### Summary of mean nearest-neighbour distance and maximum zone-centre phonon frequency without LO shift in crystals of three elements

For 9 crystals of three elements, mean nearest-neighbour distance and maximum zone-centre phonon frequency without LO shift were calculated with BLYP in VASP 6.6.1 and are tabulated below. Unlike the other columns, the mean atomic mass follows from the formula alone.

```
crystal,structure,mean nearest-neighbour distance (Å),"max. phonon at Γ, no LO shift (cm⁻¹)",mean atomic mass (u)
Ca4Bi2O,I4/mmm,2.757,282.5,84.90
Mg3BeTe4,P-43m,2.663,354.0,74.04
V2FeW,Heusler,2.613,240.7,85.39
V2FeMo,Heusler,2.603,239.5,63.42
Al4SbAs3,P-43m,2.559,368.4,56.81
Sc3AlN4,P4/mmm,2.144,732.6,27.23
HfGeO4,Cmmm,1.984,756.9,52.52
GeSiC2,R3m,1.934,765.2,31.18
AgPN2,I-42d,1.863,1007.9,41.71
```

Of all entries, AgPN2 has the highest maximum zone-centre phonon frequency without LO shift, at 1007.9 cm⁻¹, and V2FeMo the lowest, at 239.5 cm⁻¹. Broadly, a crystal with a larger mean nearest-neighbour distance has a lower maximum zone-centre phonon frequency without LO shift. Compared with V2FeMo, Ca4Bi2O has a larger mean nearest-neighbour distance (2.757 Å, 2.603 Å) and still a higher maximum zone-centre phonon frequency without LO shift (282.5 cm⁻¹, 239.5 cm⁻¹).